### Table of minimum direct gap and effective electron mass for crystals that contain chlorine

Here are calculated minimum direct gap and effective electron mass for 9 crystals that contain chlorine. The calculations were done with r2SCAN in GPAW 26.7.0. The mean atomic mass needs no calculation and follows directly from each formula.

```
crystal   structure  minimum direct gap (eV)  mean atomic mass (u)  electron mass (mₑ)
Mg2PCl        P-6m2                     1.72                 28.76                 0.3
CsGaCl3       Fm-3m                     2.54                 61.80                 0.3
Cs2TeCl6      Fm-3m                     3.07                 67.35                 0.7
CdCl2        rutile                     3.18                 61.10                 0.3
GeClF        P4/nmm                     3.25                 42.36                 0.5
MgZn3Cl8       Immm                     3.70                 42.00                 0.4
K2BrCl         R-3m                     5.22                 48.39                 0.4
CaBrCl         Cmmm                     5.38                 51.81                 0.7
CaCl2        rutile                     5.92                 36.99                 0.9
```

Of all entries, CaCl2 has the largest minimum direct gap, at 5.92 eV, and Mg2PCl has the smallest, at 1.72 eV. Where the effective electron mass is larger, the minimum direct gap is usually larger too. One exception is Cs2TeCl6: its effective electron mass is larger than that of MgZn3Cl8 (0.7 mₑ against 0.4 mₑ), yet its minimum direct gap is smaller (3.07 eV against 3.70 eV).